Using UPET at the PET-MAD-S 1.6+D3(BJ) level, we obtained the density, mean nearest-neighbour distance and formation energy of 7 crystals that contain sulfur, as listed below. From the formula alone, the mean atomic mass is fixed, so it is not a computed result. Calculations of this kind do not show whether all of these crystals can be made, and some of them exist only on paper.

| crystal | structure | density (g/cm³) | mean nearest-neighbour distance (Å) | formation energy (eV/atom) | mean atomic mass (u) |
|---|---|---|---|---|---|
| Zn2GeS4 | I-42m | 3.78 | 2.25 | -0.8138 | 47.4 |
| Al4TeSe2S | P3m1 | 3.48 | 2.47 | -0.7372 | 53.2 |
| Sb8Se5S7 | Pm | 5.09 | 2.55 | -0.3429 | 79.7 |
| Hf4PtSe2S8 | Cm | 6.55 | 2.51 | -1.5160 | 88.2 |
| W2SeS3 | P2_1/m | 8.03 | 2.42 | -0.9132 | 90.5 |
| TiPt2Se4S2 | Cm | 7.25 | 2.44 | -0.7477 | 90.9 |
| Bi4Se3SI4 | Pm | 6.85 | 2.87 | -0.6332 | 134.4 |

The density ranges from 3.48 g/cm³ for Al4TeSe2S to 8.03 g/cm³ for W2SeS3. Across the table, mean atomic mass and density broadly rise together. Exceptions do occur. Bi4Se3SI4 has a higher mean atomic mass than W2SeS3 (134.4 u against 90.5 u), yet its density is lower (6.85 g/cm³ against 8.03 g/cm³). In the comparison between Bi4Se3SI4 and W2SeS3, the heavier atoms of Bi4Se3SI4 are more than offset by the room they take up: 32.6 Å³ per atom against 18.7 Å³. Density being mean atomic mass divided by volume per atom, Bi4Se3SI4 is the less dense crystal.